### Crystals that contain antimony: maximum zone-centre phonon frequency without LO shift and mean nearest-neighbour distance

This entry records calculated maximum zone-centre phonon frequency without LO shift and mean nearest-neighbour distance for 7 crystals that contain antimony. All values were obtained with PW91 as implemented in VASP 6.6.1.

```
crystal     structure  max. phonon at Γ, no LO shift (cm⁻¹)  mean nearest-neighbour distance (Å)
AlInSbAs         Pmm2                                   315                                2.616
Bi5Sb3            R3m                                   126                                3.045
AlGaSbAs         P3m1                                   343                                2.549
SnSb        rock salt                                    72                                3.098
GaSb      zinc blende                                   210                                2.691
AlSb      zinc blende                                   305                                2.698
InSb      zinc blende                                   165                                2.871
```

SnSb shows the largest mean nearest-neighbour distance, 3.098 Å, whereas AlGaSbAs shows the smallest, 2.549 Å. The mean nearest-neighbour distance and the maximum zone-centre phonon frequency without LO shift tend to move in opposite directions: where the mean nearest-neighbour distance is larger, the maximum zone-centre phonon frequency without LO shift is mostly lower. The tendency does not hold for AlSb and GaSb. Although the mean nearest-neighbour distance of AlSb is larger (2.698 Å, compared with 2.691 Å), its maximum zone-centre phonon frequency without LO shift of 305 cm⁻¹ is higher than the 210 cm⁻¹ of GaSb. The mean nearest-neighbour distance is not monotonic in the series AlSb 2.698 Å, GaSb 2.691 Å, InSb 2.871 Å, in which one element descends through its group.